**Crystals of space group R-3m that contain nitrogen compared by minimum direct gaps**

The table lists the minimum direct gaps of 7 crystals of space group R-3m that contain nitrogen, calculated with G0W0@r2SCAN in VASP. r2SCAN provides the relaxed crystal structures that these calculations start from. The mean atomic mass in the table follows from the formula rather than from the calculations. The results do not tell us whether each of these crystals can be made. Some are known only on paper.

| crystal | mean atomic mass (u) | minimum direct gap (eV) |
|---|---|---|
| MgCN2 | 16.1 | 6.900 |
| KN3 | 20.3 | 7.545 |
| ZnCN2 | 26.4 | 5.004 |
| Sc2AlIn2N5 | 41.7 | 2.848 |
| BaCN2 | 44.3 | 5.736 |
| Sc2GaIn2N5 | 45.9 | 2.612 |
| YSc2In2N5 | 47.8 | 2.031 |

The mean atomic mass and the minimum direct gap tend to move in opposite directions: a higher mean atomic mass usually comes with a smaller minimum direct gap. Compare KN3 with MgCN2: the mean atomic mass is 20.3 u for KN3 and 16.1 u for MgCN2, while the minimum direct gap is 7.545 eV and 6.900 eV. So the crystal with the higher mean atomic mass here has the larger minimum direct gap. The minimum direct gap ranges from 2.031 eV for YSc2In2N5 to 7.545 eV for KN3.